### Crystals that contain silicon: minimum direct gaps

In this exercise we work with 10 crystals that contain silicon, whose minimum direct gaps were computed at the HSE03 level in the unnamed plane-wave code. The crystal structures used here had previously been relaxed with PBE. Only the mean atomic mass was obtained without calculation, simply from the formula.

```
crystal        structure  minimum direct gap (eV)  mean atomic mass (u)
HfSiO4             F-43m                      6.0                 45.10
SnSiO4               I-4                      4.9                 35.13
BaNa2Si4            Ima2                      1.5                 42.24
ZrSi3O8             P2/m                      2.6                 25.29
VCoSi       half-Heusler                      1.8                 45.99
Si3GeO8             C2/m                      5.3                 23.74
ZrSi3C4             P3m1                      1.4                 27.94
MgZnSi4O10          Amm2                      5.9                 22.63
BaLi2Si4            Ima2                      1.3                 37.65
ZrSiC2              P3m1                      1.2                 35.83
```

Of all entries, HfSiO4 shows the largest minimum direct gap (6.0 eV), while ZrSiC2 shows the smallest (1.2 eV). Within this table, minimum direct gap and mean atomic mass show no clear relation. If only the 5 crystals that contain oxygen are taken, the mean minimum direct gap is 4.9 eV. Without them it is 1.4 eV.